Calculated degree of spin polarisation near the Fermi level, density of states near the Fermi level and maximum atomic spin moment for crystals that contain ruthenium

The following data cover 19 crystals that contain ruthenium. For each, the table gives the degree of spin polarisation near the Fermi level, density of states near the Fermi level and maximum atomic spin moment, calculated with PBEsol in Quantum ESPRESSO. The crystal structures were relaxed beforehand with PBE, a different method from the one used for the values here.

| crystal | structure | degree of spin polarisation (%) | DOS within 0.2 eV of the Fermi level (states/eV per atom) | max. spin moment of an atom (μB) |
|---|---|---|---|---|
| SrRuO3 | I4/mcm | 22.9 | 0.5 | 0.935 |
| Co3Ni3Ru2 | P4mm | 13.2 | 1.4 | 1.686 |
| CaRuO3 | I4/mcm | 28.7 | 0.6 | 0.891 |
| Sr2ZrRuO6 | C2/m | 97.7 | 0.3 | 1.084 |
| KLaRu2Se6 | P4/mmm | 2.6 | 1.1 | 0.550 |
| ZrRuPb2O6 | C2/m | 94.8 | 0.3 | 1.056 |
| RuBC | P-6m2 | 2.5 | 0.9 | 0.544 |
| Cu6PdRuN2 | P4/mmm | 64.3 | 0.5 | 1.309 |
| MnPd2Ru | Pmmm | 4.2 | 1.1 | 3.671 |
| FeRuBi2O6 | R3 | 40.8 | 0.7 | 3.470 |
| K2TlRuF6 | Fm-3m | 100.0 | 0.8 | 0.629 |
| NbRuO4 | Cmmm | 42.4 | 0.6 | 0.575 |
| Co2IrRu | P4/mmm | 9.6 | 1.3 | 0.996 |
| CoRu | P3m1 | 7.8 | 1.1 | 1.600 |
| CoNiRu | P3m1 | 19.1 | 1.4 | 1.654 |
| Ba2ZrRuO6 | Fm-3m | 94.9 | 0.3 | 1.083 |
| Co5Ru3 | Pmm2 | 8.7 | 1.1 | 1.720 |
| KScRu2O6 | Amm2 | 15.5 | 0.7 | 0.370 |
| Sr2ZrRuO6 | I4/m | 96.2 | 0.3 | 1.081 |

The density of states near the Fermi level and the degree of spin polarisation near the Fermi level tend to run in opposite directions here. Where the density of states near the Fermi level is higher, the degree of spin polarisation near the Fermi level is mostly lower. Compare CoNiRu with RuBC: the density of states near the Fermi level of CoNiRu is higher (1.4 states/eV per atom against 0.9 states/eV per atom), while its degree of spin polarisation near the Fermi level is higher (19.1 % against 2.5 %). This runs against the tendency. Comparing K2TlRuF6 with SrRuO3 gives one more exception: K2TlRuF6 has a higher density of states near the Fermi level, 0.8 states/eV per atom against 0.5 states/eV per atom, yet a higher degree of spin polarisation near the Fermi level, 100.0 % against 22.9 %.